The following table summarises calculated maximum atomic spin moments for 15 crystals that contain titanium, obtained with PBE in CP2K. Of the quantities in the table, the mean atomic mass is the one that follows from the formula rather than from a calculation.

| crystal | structure | mean atomic mass (u) | max. spin moment of an atom (μB) |
|---|---|---|---|
| Na2TiNiO4 | P2/m | 27 | 1.56 |
| TiVO4 | Imm2 | 27 | 1.13 |
| TiCdH3F3 | Pmmm | 28 | 0.43 |
| Ti3NbO8 | C222 | 30 | 0.23 |
| Ti3NbO8 | C2/m | 30 | 0.13 |
| Ti2CrN3 | Immm | 32 | 2.61 |
| LaTiAl2O6 | P-3m1 | 34 | 1.07 |
| TiCrMo2N4 | P2/m | 43 | 2.87 |
| Ti2CrWN4 | P-3m1 | 48 | 2.27 |
| HfTiTa2O8 | Cmm2 | 60 | 1.22 |
| Hf2TiCrN4 | P2/m | 64 | 2.33 |
| TiRuPb2O6 | P4/mmm | 66 | 0.22 |
| Zr2TiGe | Heusler | 76 | 1.29 |
| TiCo4W | F-43m | 78 | 0.52 |
| TiCd2 | P6_3/mmc | 91 | 1.72 |

The maximum atomic spin moment ranges from 0.13 μB for Ti3NbO8 (C2/m) to 2.87 μB for TiCrMo2N4. Within this set, the maximum atomic spin moment of a crystal gives little indication of its mean atomic mass. Taking the 4 crystals that contain chromium as one group, their mean maximum atomic spin moment comes to 2.52 μB, against 0.87 μB for all other crystals in the table.